## Table of band gap and effective hole mass for crystals that contain sulfur

The band gap and effective hole mass of 11 crystals that contain sulfur are given in the table. All of them were obtained from calculations with revPBE in SIESTA. The crystal structures themselves had been relaxed beforehand with a different method, PBEsol.

| crystal | band gap (eV) | hole mass (mₑ) |
|---|---|---|
| Pb4TeSe2S (P4mm) | 0.4 | 0.2 |
| ZrHf3S8 (Pmm2) | 0.7 | 0.4 |
| Zn2Pb2Te2SeS (P3m1) | 0.7 | 0.5 |
| Hf2SN2 (P6_3/mmc) | 0.9 | 0.4 |
| B2CS (R3m) | 1.0 | 0.4 |
| Pt4Se3S5 (Cm) | 1.0 | 0.8 |
| La8Se3S3N4 (Pm) | 1.1 | 1.0 |
| NaY3TeSeS3 (P-6) | 1.5 | 0.8 |
| Y3AgTeSeS3 (P-6) | 1.7 | 0.9 |
| Mg4CdS5 (R3m) | 2.6 | 0.6 |
| CdPbS2O6 (Pm) | 2.7 | 1.6 |

CdPbS2O6 has the largest band gap in the table, at 2.7 eV. The smallest band gap belongs to Pb4TeSe2S, at 0.4 eV. The effective hole mass and the band gap mostly move together in this table, with a larger effective hole mass usually meaning a larger band gap. An example that does not fit is La8Se3S3N4, whose effective hole mass of 1.0 mₑ is larger than the 0.6 mₑ of Mg4CdS5, while its band gap, at 1.1 eV, is smaller than the 2.6 eV of Mg4CdS5.

Calculations of this sort don't establish that each crystal can be made, and some of them exist only on paper.